### Films that contain vanadium: mean nearest-neighbour distance, surface energy, net spin moment per atom and work function

This table holds calculated mean nearest-neighbour distance, surface energy, net spin moment per atom and work function for 16 films that contain vanadium. The method was PBEsol, and the program was VASP.

| crystal | crystal structure | film | mean nearest-neighbour distance (Å) | surface energy (J/m²) | net moment per atom (μB) | work function (eV) |
|---|---|---|---|---|---|---|
| Ti2V2CN(100) | C2/m | 10.2 Å | 1.9868 | 2.7 | 0.099 | 3.566 |
| VC(11-20) | WC type | 7.0 Å | 1.9821 | 2.8 | 0.000 | 3.834 |
| TiVSi2(010) | Cmmm | 6.3 Å | 2.5107 | 1.5 | 0.124 | 3.910 |
| VCuTeO(100) | P4/nmm | 3.6 Å | 2.1626 | 0.4 | 0.500 | 3.916 |
| NbVO4(100) | I-4m2 | 5.8 Å | 1.8820 | 0.8 | 0.238 | 3.999 |
| VSi2(0001) | P6_422 | 8.4 Å | 2.4631 | 2.4 | 0.213 | 4.191 |
| VGaSb(0001) | P3_112 | 9.3 Å | 2.6490 | 1.2 | 0.265 | 4.209 |
| VNiSi(110) | half-Heusler | 3.8 Å | 2.2470 | 2.2 | 0.332 | 4.530 |
| V2FeRu(110) | P4/mmm | 4.1 Å | 2.3228 | 2.6 | 0.000 | 4.637 |
| VFe(110) | CsCl type | 4.0 Å | 2.3035 | 2.6 | 0.015 | 4.693 |
| VPtSi(110) | half-Heusler | 6.1 Å | 2.4302 | 2.0 | 0.244 | 4.731 |
| VO2(010) | Pnma | 5.7 Å | 1.7666 | 0.3 | 0.333 | 4.769 |
| V4GaS8(001) | F-43m | 14.4 Å | 2.2675 | 0.4 | 0.266 | 5.251 |
| TiVO4(100) | Cmmm | 6.4 Å | 1.8195 | 0.3 | 0.167 | 5.499 |
| VPt3(111) | Cu3Au type | 4.5 Å | 2.5243 | 1.9 | 0.032 | 5.551 |
| HfVO4(100) | Cmmm | 9.8 Å | 1.9021 | 1.0 | 0.167 | 6.262 |

For VNiSi(110) and VO2(010) the net spin moments per atom are nearly equal, 0.332 μB and 0.333 μB, while the surface energies differ clearly, 2.2 J/m² and 0.3 J/m². Broadly, surface energy falls as net spin moment per atom rises. VNiSi(110) and TiVO4(100) go against this tendency. The net spin moment per atom of VNiSi(110) is 0.332 μB and that of TiVO4(100) is 0.167 μB, but the surface energy of VNiSi(110), 2.2 J/m², is higher than that of TiVO4(100), 0.3 J/m².